For each of 11 crystals of space group P2_1/m, we calculated the bulk modulus and shear modulus with PBE, using the unnamed code.

| crystal | bulk modulus (GPa) | shear modulus (GPa) |
|---|---|---|
| Ti2NiPdSi2 | 169.44 | 94.2 |
| Sb2Te2S | 11.60 | 7.6 |
| Ti2NiRuSi2 | 181.20 | 86.4 |
| Ni3PdSi4 | 161.21 | 73.5 |
| BeAlGaO4 | 149.58 | 57.4 |
| Ti2NiIrSi2 | 188.47 | 97.8 |
| Ti2CoNiSi2 | 177.65 | 101.6 |
| BeAl2O4 | 156.42 | 65.8 |
| Sb2Te2Se | 14.11 | 10.2 |
| HfTi2N3 | 259.17 | 166.7 |
| Ge2SiN4 | 193.32 | 89.9 |

The shear modulus ranges from 7.6 GPa for Sb2Te2S to 166.7 GPa for HfTi2N3. Where the bulk modulus is higher, the shear modulus is usually higher too. The rule does not hold for every pair. Although Ge2SiN4 has the higher bulk modulus (193.32 GPa, compared with 177.65 GPa for Ti2CoNiSi2), its shear modulus of 89.9 GPa is lower than the 101.6 GPa of Ti2CoNiSi2. The tendency fails for Ti2NiRuSi2 and Ti2NiPdSi2 as well. Although Ti2NiRuSi2 is the one with the higher bulk modulus, at 181.20 GPa versus 169.44 GPa, its shear modulus of 86.4 GPa is lower than the 94.2 GPa of Ti2NiPdSi2.